# Table of minimum direct gaps for crystals of space group Cm

I calculated the minimum direct gaps of 10 crystals of space group Cm with r2SCAN+rVV10, using VASP 6.6.1, and collect the results in the table below. I took the crystal structures from earlier relaxations performed with PBE+D3(BJ). The mean atomic mass follows from the formula and does not depend on the calculations.

```
crystal,mean atomic mass (u),minimum direct gap (eV)
AlB7N8,13.4,2.53
WMo2Se3S3,78.8,1.45
Sn2SeS3,68.8,1.03
Ga5InSe4S2,70.3,1.31
WMoSe3S,91.5,1.41
In2SeS,85.2,0.92
Ta2PdBr3N3,83.3,1.11
Ga3In5Te3Se5,97.6,0.50
Ga2TeSe,86.5,0.86
Al6Se5S,49.1,1.82
```

In this set, the minimum direct gap is largest for AlB7N8 and smallest for Ga3In5Te3Se5, at 2.53 eV and 0.50 eV respectively. As a rule, though not without exception, a crystal with a higher mean atomic mass has a smaller minimum direct gap here. This does not hold for WMoSe3S and Sn2SeS3. Although WMoSe3S has the higher mean atomic mass (91.5 u against 68.8 u), its minimum direct gap (1.41 eV) is larger than that of Sn2SeS3 (1.03 eV). Splitting the table, the 3 crystals that contain gallium average 0.89 eV in minimum direct gap, while the others average 1.47 eV.